For 8 crystals of space group I4/mmm that contain nitrogen, the table gives the elastic constant C44, density, heat capacity at 300 K and Debye temperature as calculated in UPET 0.3.1 at the PET-OMAD-S level.

\begin{tabular}{lrrrr}
\hline
crystal & C44 (GPa) & density (g/cm³) & isobaric heat capacity at 300 K (J/(K·mol of atoms)) & elastic Debye temperature (K) \\
\hline
Hf2TiN3 & 119.7 & 11.5 & 19.3 & 554 \\
Zr2HfCN2 & 114.8 & 9.3 & 19.5 & 575 \\
Zr2TiN3 & 106.2 & 6.8 & 19.7 & 668 \\
Ti2VCN2 & 143.3 & 5.6 & 17.9 & 883 \\
Sc2GaN3 & 163.9 & 5.2 & 19.8 & 796 \\
Sc3GaN4 & 159.6 & 5.0 & 19.9 & 805 \\
YSc2N3 & 143.0 & 5.0 & 20.1 & 769 \\
Sc2AlN3 & 179.8 & 4.3 & 18.9 & 941 \\
\hline
\end{tabular}

Crystals with a higher density mostly have a lower Debye temperature. The tendency does not hold for Ti2VCN2 and YSc2N3. Although Ti2VCN2 has a higher density (5.6 g/cm³ against 5.0 g/cm³), its Debye temperature of 883 K is higher than the 769 K of YSc2N3.